# Crystals that contain aluminium: cohesive energies

Here are cohesive energies for 17 crystals that contain aluminium. The calculations used RPA@HF and were carried out in VASP 6.6.1. The structures used here come from an earlier relaxation with r2SCAN. The mean atomic mass is derived from the formula, not from the calculations.

```
crystal             mean atomic mass (u)  cohesive energy (eV/atom)
AlAgSe2 (P-4m2)                       73                        3.3
AlInBAs3 (Cm)                         63                        3.3
Al3InAs4 (Pmm2)                       62                        3.3
AlBiO3 (R3c)                          57                        4.6
AlAs (wurtzite)                       51                        3.5
ZnAlPSe (R3m)                         51                        3.3
BeAl2SiAs4 (I-42m)                    49                        3.5
InAlN2 (P-4m2)                        42                        4.3
AlAgO2 (R-3m)                         42                        4.7
Al3InP4 (Pmm2)                        40                        3.7
Al3InN4 (P-43m)                       31                        4.8
AlN (NiAs type)                       20                        5.1
Al2O3 (Cmc2_1)                        20                        6.0
BeAl2SiN4 (I-42m)                     18                        5.5
LiAlO2 (P4_12_12)                     16                        5.4
LiAlO2 (R3m)                          16                        5.1
LiAlO2 (R-3m)                         16                        5.4
```

Crystals with a higher cohesive energy mostly have a lower mean atomic mass. Compare Al2O3 with LiAlO2 (R3m). The cohesive energy of Al2O3, 6.0 eV/atom, is higher than the 5.1 eV/atom of LiAlO2 (R3m). The mean atomic mass of Al2O3, 20 u, is higher than the 16 u of LiAlO2 (R3m). This goes against the tendency. The mean cohesive energy is 3.4 eV/atom for the 4 crystals that contain arsenic. For the remaining crystals it is 4.7 eV/atom.

The data do not establish that all of these crystals can be made. A number of them have only been calculated.